The following table brings together 12 crystals that contain magnesium, with effective hole mass, Young's modulus, band gap and effective electron mass for each, as calculated with PBEsol in the program GPAW 26.7.0.

| crystal | hole mass (mₑ) | Young's modulus (GPa) | band gap (eV) | electron mass (mₑ) |
|---|---|---|---|---|
| MgSiO3 (R3c) | 1.7 | 373.4 | 5.45 | 0.427 |
| MgScSe2I (I-4m2) | 1.2 | 35.3 | 1.71 | 0.589 |
| Mg2AlCuS4 (I-42m) | 1.1 | 63.3 | 2.04 | 0.225 |
| Cs2Mg2I3Br3 (P-6m2) | 0.7 | 9.7 | 3.49 | 0.284 |
| Mg4SeO3 (Pm-3m) | 0.6 | 189.3 | 3.12 | 0.255 |
| CsMgSb (P4/nmm) | 0.5 | 31.2 | 0.77 | 0.288 |
| Mg3Te2S (I-4m2) | 0.5 | 34.4 | 2.04 | 0.215 |
| MgZn2BeTe4 (P3m1) | 0.3 | 54.4 | 1.67 | 0.134 |
| MgHgS2 (P6_3mc) | 0.3 | 44.1 | 0.76 | 0.113 |
| MgZnSe2 (R3m) | 0.3 | 53.3 | 1.57 | 0.126 |
| Mg3Ag2Te4 (P-43m) | 0.2 | 29.5 | 0.81 | 0.089 |
| Ca2MgCd3Sb4 (Cm) | 0.2 | 59.5 | 0.35 | 0.170 |

Comparing the Young's modulus with the effective hole mass reveals no obvious pattern among these crystals.